Computed formation energies: crystals of space group Aem2

For 8 crystals of space group Aem2, formation energies were calculated with r2SCAN, using GPAW 26.7.0. Mean atomic mass is fixed by the formula, so it is not a result of these calculations.

```
crystal	mean atomic mass (u)	formation energy (eV/atom)
CdCu2SiS4	49.5	-0.5158
Mo2Si3Ge	58.1	-0.3586
CdSiAs2	72.6	-0.1577
CdCu2SiSe4	72.9	-0.3667
Cd2SiSnAs4	83.9	-0.1786
CdCu2SiTe4	97.2	-0.1610
Cu2HgGeTe4	113.8	-0.1067
Hf3TaSiGe	136.2	-0.6905
```

In this table the formation energy and the mean atomic mass show no clear relation.